Minimum direct gap and effective electron mass in crystals that contain strontium

This table covers 10 crystals that contain strontium. For each, it gives the minimum direct gap and effective electron mass. We calculated them with optB88-vdW in SIESTA 5.4.2. All structures were first relaxed with r2SCAN. The calculations here used those structures.

| crystal | structure | minimum direct gap (eV) | electron mass (mₑ) |
|---|---|---|---|
| SrHfO3 | cubic perovskite | 4.04 | 0.47 |
| SrHfAl2O6 | R32 | 3.83 | 0.70 |
| SrZrAl2O6 | R32 | 3.48 | 1.44 |
| Sr2ZrSnO6 | P4/mmm | 2.85 | 0.32 |
| Sr2HfPbO6 | Fm-3m | 2.53 | 0.33 |
| Ba2SrTi3O9 | Cm | 2.42 | 0.82 |
| SrSn2PbO6 | P4/mmm | 2.00 | 0.21 |
| SrTiAl2O6 | R32 | 1.95 | 1.46 |
| BaSrPt2O6 | P-6m2 | 1.91 | 0.90 |
| SrAl2SnO6 | R32 | 0.80 | 0.28 |

Knowing the effective electron mass of a crystal here says little about its minimum direct gap. Along SrTiAl2O6 1.95 eV, SrZrAl2O6 3.48 eV, SrHfAl2O6 3.83 eV, only one element is replaced, each time by the next one down its group. Each step raises the minimum direct gap. We can split the table in two. The 3 crystals that contain hafnium average 3.47 eV in minimum direct gap. The others average 2.20 eV.